I calculated the formation energy and volume per atom of 14 crystals of space group Fm-3m with SevenNet-0, using SevenNet, and collected the results in the following table. No calculation was needed for the mean atomic mass, as it was obtained from the formula of each crystal.

<table>
<tr><th>crystal</th><th>formation energy (eV/atom)</th><th>volume per atom (Å³)</th><th>mean atomic mass (u)</th></tr>
<tr><td>AgW3</td><td>0.50</td><td>16.49</td><td>164.8</td></tr>
<tr><td>YCd3</td><td>-0.30</td><td>23.34</td><td>106.5</td></tr>
<tr><td>K2CuPbBr6</td><td>-1.15</td><td>34.18</td><td>82.8</td></tr>
<tr><td>ScPb2BiO6</td><td>-1.61</td><td>14.64</td><td>76.4</td></tr>
<tr><td>Ba2HfTaO6</td><td>-3.14</td><td>14.51</td><td>73.0</td></tr>
<tr><td>Cs2AgSbCl6</td><td>-1.38</td><td>32.05</td><td>70.8</td></tr>
<tr><td>Cs2ScAgCl6</td><td>-1.88</td><td>29.86</td><td>63.1</td></tr>
<tr><td>SrGe2PbO6</td><td>-1.79</td><td>11.68</td><td>53.6</td></tr>
<tr><td>LaF3</td><td>-3.96</td><td>12.58</td><td>49.0</td></tr>
<tr><td>Sr2TiSnO6</td><td>-2.71</td><td>13.08</td><td>43.8</td></tr>
<tr><td>NaBiF6</td><td>-2.11</td><td>20.13</td><td>43.2</td></tr>
<tr><td>Rb2GeF6</td><td>-2.74</td><td>18.61</td><td>39.7</td></tr>
<tr><td>BaCaTi2O6</td><td>-3.11</td><td>12.47</td><td>36.9</td></tr>
<tr><td>NaSbF6</td><td>-2.50</td><td>18.83</td><td>32.3</td></tr>
</table>

I found that a higher formation energy usually went together with a higher mean atomic mass. An exception to this was NaBiF6: its formation energy (-2.11 eV/atom) was higher than that of Ba2HfTaO6 (-3.14 eV/atom), but its mean atomic mass (43.2 u) was lower than that of Ba2HfTaO6 (73.0 u).

Another exception was NaSbF6 compared with LaF3. With -2.50 eV/atom, NaSbF6 had the higher formation energy (against -3.96 eV/atom for LaF3), yet we obtained a lower mean atomic mass for NaSbF6, 32.3 u against 49.0 u. Averaged over the 3 crystals that contain silver, the formation energy was -0.92 eV/atom. For the other crystals it was -2.28 eV/atom. The formation energy ranged from -3.96 eV/atom for LaF3 to 0.50 eV/atom for AgW3.